## Computed mean nearest-neighbour distance and surface energy for a set of films with (001) faces

This table gives mean nearest-neighbour distance and surface energy for 9 films with (001) faces. The values are not measured. They were calculated with MACE-MPA-0+D3(BJ), using MACE.

```
crystal      crystal structure    film  mean nearest-neighbour distance (Å)  surface energy (J/m²)
KCl(001)             rock salt  12.5 Å                                3.139                  0.243
AgCl(001)            rock salt   8.4 Å                                2.749                  0.371
PtSnSe(001)              P2_13  12.7 Å                                2.574                  1.048
AgP2(001)               P2_1/c   3.6 Å                                2.249                  1.014
YTaO4(001)                P2_1  16.1 Å                                2.036                  2.117
YNbO4(001)                P2_1  15.8 Å                                2.034                  2.133
ZrO2(001)               P2_1/c   7.8 Å                                2.016                  1.412
LiMgN(001)                Pnma   7.5 Å                                2.007                  2.254
TiO2(001)             I4_1/amd  11.9 Å                                1.943                  1.262
```

Among these crystals, the surface energy ranges from 0.243 J/m² for KCl(001) to 2.254 J/m² for LiMgN(001). When the crystals are compared by surface energy, those with a higher surface energy mostly have a smaller mean nearest-neighbour distance.

YNbO4(001) and TiO2(001) do not follow this tendency. YNbO4(001) has the higher surface energy (2.133 J/m² against 1.262 J/m²), but its mean nearest-neighbour distance is larger (2.034 Å against 1.943 Å). The 4 crystals that contain oxygen have a mean surface energy of 1.731 J/m². The mean for the other crystals is 0.986 J/m².